**Minimum direct gap and surface energy relative to the bulk and H2 across films that contain silicon**

Here are minimum direct gap and surface energy relative to the bulk and H2 for 6 films that contain silicon. All values come from LDA calculations run in GPAW 26.7.0.

| crystal | crystal structure | film | minimum direct gap (eV) | surface energy against bulk and H2 (J/m²) |
|---|---|---|---|---|
| SiC(110) | zinc blende | 7.7 Å, H-capped | 2.107 | -0.18 |
| Si3Ge(11-20) | P3m1 | 7.7 Å, H-capped | 1.946 | 0.16 |
| SiGeSn2(11-20) | R3m | 4.2 Å, H-capped | 1.787 | 0.17 |
| SiGe2(100) | Pmn2_1 | 5.9 Å, H-capped | 1.406 | 0.23 |
| SiGe2Sn(11-20) | P3m1 | 6.1 Å, H-capped | 2.050 | 0.25 |
| SiGe4(100) | C2/m | 11.4 Å, H-capped | 1.038 | 0.33 |

The surface energy relative to the bulk and H2 of SiGe4(100) is highest in the table at 0.33 J/m², while that of SiC(110) is lowest at -0.18 J/m². Surface energy relative to the bulk and H2 and minimum direct gap tend to move in opposite directions here: where the surface energy relative to the bulk and H2 is higher, the minimum direct gap is mostly smaller. SiGe2Sn(11-20) and SiGeSn2(11-20) don't fit this. The surface energy relative to the bulk and H2 of SiGe2Sn(11-20) is higher (0.25 J/m² vs. 0.17 J/m²), but its minimum direct gap of 2.050 eV is larger than the 1.787 eV of SiGeSn2(11-20).